## Crystals of space group Cm: mean nearest-neighbour distance, effective hole mass and band gap

The following table gives calculated values of mean nearest-neighbour distance, effective hole mass and band gap for 13 crystals of space group Cm. All values were obtained with r2SCAN in VASP.

| crystal | mean nearest-neighbour distance (Å) | hole mass (mₑ) | band gap (eV) |
|---|---|---|---|
| AlIn3SbAsP2 | 2.52 | 0.17 | 0.6 |
| Pb2Sb2Te3S2 | 2.78 | 0.18 | 0.3 |
| CsGeBrCl2 | 2.70 | 0.22 | 1.7 |
| ZnCd3Te4 | 2.75 | 0.26 | 1.2 |
| Ge4Sn3Te6Se | 2.84 | 0.29 | 0.4 |
| Al12SbAs2P9 | 2.39 | 0.35 | 1.3 |
| GeC7 | 1.60 | 0.52 | 1.8 |
| Li2SnTe3 | 2.70 | 0.52 | 0.4 |
| Si4PbC5 | 1.91 | 0.61 | 1.2 |
| Y2Al3BN6 | 1.84 | 1.08 | 2.4 |
| Sc2AlGaS6 | 2.38 | 1.32 | 1.0 |
| Sc2AlB5N8 | 1.57 | 1.42 | 2.4 |
| HfSi2Ge4SnO16 | 1.86 | 1.46 | 2.9 |

The table shows a broad inverse tendency: where the band gap is larger, the mean nearest-neighbour distance is usually smaller. One departure concerns CsGeBrCl2 and Sc2AlGaS6. With a band gap of 1.7 eV, CsGeBrCl2 exceeds Sc2AlGaS6 (1.0 eV), while its mean nearest-neighbour distance, at 2.70 Å, is larger than that of Sc2AlGaS6, at 2.38 Å.